Calculated minimum direct gaps of crystals of space group R-3

For 8 crystals of space group R-3, the table gives the minimum direct gaps as obtained from PBEsol calculations carried out with FLEUR MaX-R8.1. The atomic positions and cell shapes had already been relaxed with PBE before the present calculations. The mean atomic mass in the table is not a result of the calculations but follows directly from the chemical formula.

| crystal | minimum direct gap (eV) | mean atomic mass (u) |
|---|---|---|
| LiPF6 | 7.594 | 19.0 |
| ZnSiO3 | 3.738 | 28.3 |
| ScGaO3 | 4.269 | 32.5 |
| ZnGeO3 | 2.212 | 37.2 |
| Ga2S3 | 0.475 | 47.1 |
| Ba2TaBiO6 | 2.577 | 76.1 |
| ZnSnO3 | 1.302 | 46.4 |
| WTeO6 | 2.154 | 50.9 |

The largest minimum direct gap in the table belongs to LiPF6 (7.594 eV), the smallest to Ga2S3 (0.475 eV). There is a general tendency in the table for the minimum direct gap to be smaller when the mean atomic mass is higher. The trend does not hold for Ba2TaBiO6 and ZnSnO3. With 76.1 u, Ba2TaBiO6 has the higher mean atomic mass (against 46.4 u for ZnSnO3), but its minimum direct gap is larger: 2.577 eV against 1.302 eV. Only one element differs between the members of the series ZnSiO3 3.738 eV, ZnGeO3 2.212 eV, ZnSnO3 1.302 eV, moving down a group, and the minimum direct gap decreases throughout.